# Point defects in crystals that contain aluminium and their calculated maximum gap near the Fermi level and maximum atomic spin moment

This table contains the maximum gap near the Fermi level and maximum atomic spin moment of 9 point defects in crystals that contain aluminium. All values were obtained from calculations with B3LYP in VASP. The crystal structures used in these calculations had previously been relaxed with r2SCAN.

\begin{tabular}{lrrrr}
\hline
crystal & crystal structure & defect & max. gap near the Fermi level (eV) & max. spin moment of an atom (μB) \\
\hline
AlFeBi2O6 & R3 & Sn-doped, cell of 40 atoms & 1.85 & 4.119 \\
ScAlO3 & R32 & Al vacancy, cell of 39 atoms & 4.48 & 0.639 \\
ScAl2N3 & Cm & F interstitial, cell of 37 atoms & 3.15 & 0.465 \\
Al2O3 & C2/m & Ge-doped, cell of 30 atoms & 3.29 & 0.384 \\
Al3B4N7 & R3m & 4.76\% C & 2.06 & 0.351 \\
Al3As2P & I-4m2 & Al vacancy (next to 4 As), cell of 29 atoms & 1.32 & 0.288 \\
ZnAlInSe4 & I-4 & Cl-doped, cell of 35 atoms & 1.30 & 0.250 \\
Al8SbAs7 & C2 & 3.57\% Sn & 1.24 & 0.196 \\
Al3SbAs2 & P3m1 & Al vacancy (site 3 of 6), cell of 35 atoms & 0.95 & 0.129 \\
\hline
\end{tabular}

- The largest maximum gap near the Fermi level in the table belongs to the Al vacancy in ScAlO3, at 4.48 eV, while the smallest is that of the Al vacancy in Al3SbAs2, at 0.95 eV.
- As a general tendency, rather than a rule, the crystals with a larger maximum atomic spin moment are also those with a larger maximum gap near the Fermi level.
- The tendency does not hold for Sn-doped AlFeBi2O6 and Ge-doped Al2O3. The maximum atomic spin moment is 4.119 μB for Sn-doped AlFeBi2O6 and 0.384 μB for Ge-doped Al2O3, but the maximum gap near the Fermi level of Sn-doped AlFeBi2O6, 1.85 eV, is smaller than the 3.29 eV of Ge-doped Al2O3.